Debye temperature and Young's modulus of crystals of space group P4/mmm

Calculations with PBE, run in VASP 6.6.1, supply the Debye temperature and Young's modulus of the 15 crystals of space group P4/mmm in the table.

| crystal | elastic Debye temperature (K) | Young's modulus (GPa) |
|---|---|---|
| Ba2NbAlO6 | 562.3 | 246.0 |
| La2AlRuO6 | 474.6 | 196.8 |
| CsRbBr2 | 125.0 | 16.8 |
| PdRu | 417.9 | 290.0 |
| BaSrF4 | 308.4 | 70.2 |
| TaNbB2 | 574.2 | 397.3 |
| ZrAlC2 | 651.8 | 255.5 |
| HfAl2PbO6 | 564.3 | 296.1 |
| TaRuC2 | 473.6 | 309.3 |
| La2MgZn | 221.8 | 56.3 |
| HfAl | 326.2 | 157.4 |
| Cs2IBr | 106.9 | 14.5 |
| SrZr2SnO6 | 512.4 | 201.7 |
| Ca6AsPCl6 | 358.3 | 64.0 |
| CoRu2W | 477.4 | 409.6 |

At the top of the range in Young's modulus stands CoRu2W with 409.6 GPa. At the bottom stands Cs2IBr with 14.5 GPa. A higher Young's modulus usually goes with a higher Debye temperature, although the trend is not strict. One exception involves CoRu2W and ZrAlC2. Although CoRu2W has the higher Young's modulus, with 409.6 GPa against 255.5 GPa, its Debye temperature of 477.4 K is lower than that of ZrAlC2, 651.8 K. We also find the reverse behaviour for TaRuC2 and Ba2NbAlO6: the Young's modulus of TaRuC2 (309.3 GPa) is higher than that of Ba2NbAlO6 (246.0 GPa), but the Debye temperature of TaRuC2 (473.6 K) is lower than that of Ba2NbAlO6 (562.3 K).